Consider the 9 crystals with the cubic perovskite structure in the table below, whose band gap and effective electron mass have been obtained from r2SCAN calculations run in GPAW 26.7.0. The calculations were done on structures relaxed beforehand with a separate method, PBE. Unlike the other columns, the mean atomic mass needs no calculation of this kind, since it follows from the formula.

```
crystal,band gap (eV),mean atomic mass (u),electron mass (mₑ)
CaTiO3,2.3,27.19,0.6
LaAlO3,4.0,42.78,0.6
CaHfO3,4.2,53.31,0.5
SrZrO3,3.9,45.37,0.5
SrHfO3,4.3,62.82,0.5
SrSnO3,1.7,50.87,0.2
LiPbI3,1.7,118.97,0.2
CsSnBr3,0.8,98.27,0.1
RbSnBr3,0.7,88.78,0.1
```

The band gap is largest for SrHfO3, at 4.3 eV, and smallest for RbSnBr3, at 0.7 eV. As a rule, though not without exceptions, a larger effective electron mass goes together with a larger band gap in this table. One exception is CaTiO3 compared with CaHfO3. Its effective electron mass of 0.6 mₑ exceeds the 0.5 mₑ of CaHfO3, while its band gap of 2.3 eV is smaller than the 4.2 eV of CaHfO3. Taking the 6 crystals that contain oxygen as one group, we find a mean band gap of 3.4 eV, and for all other crystals 1.1 eV.